Films with (11-20) faces that contain sulfur: surface energy and mean nearest-neighbour distance

We calculated surface energy and mean nearest-neighbour distance for 10 films with (11-20) faces that contain sulfur with PET-MAD-S 1.6+D3(BJ). UPET was used for all runs. The results are listed below.

| crystal | crystal structure | film | surface energy (J/m²) | mean nearest-neighbour distance (Å) |
|---|---|---|---|---|
| In2CS(11-20) | P3m1 | 5.7 Å | 1.07 | 2.239 |
| ZnGaPS(11-20) | R3m | 3.8 Å | 0.73 | 2.269 |
| MgZn4SeS4(11-20) | R3m | 5.9 Å | 0.66 | 2.298 |
| ZnS(11-20) | wurtzite | 7.6 Å | 0.65 | 2.265 |
| KBiS2(11-20) | R-3m | 10.2 Å | 0.63 | 2.804 |
| Zn2Cd3Se2S3(11-20) | R3m | 6.1 Å | 0.57 | 2.396 |
| Zn3Cd2S5(11-20) | R3m | 7.8 Å | 0.56 | 2.317 |
| Zn2TeS(11-20) | R3m | 4.1 Å | 0.39 | 2.339 |
| Zn2Cd3Te3S2(11-20) | R3m | 8.5 Å | 0.32 | 2.524 |
| CdHgTeS(11-20) | P3m1 | 4.5 Å | 0.26 | 2.533 |

The surface energy and the mean nearest-neighbour distance tend to move in opposite directions in this table. KBiS2(11-20) and Zn2TeS(11-20) go against this tendency. KBiS2(11-20) has the higher surface energy of the two (0.63 J/m² against 0.39 J/m²). Yet its mean nearest-neighbour distance is larger: 2.804 Å against 2.339 Å. The mean surface energy is 0.32 J/m² for crystals that contain tellurium, of which there are 3. For the rest it is 0.70 J/m².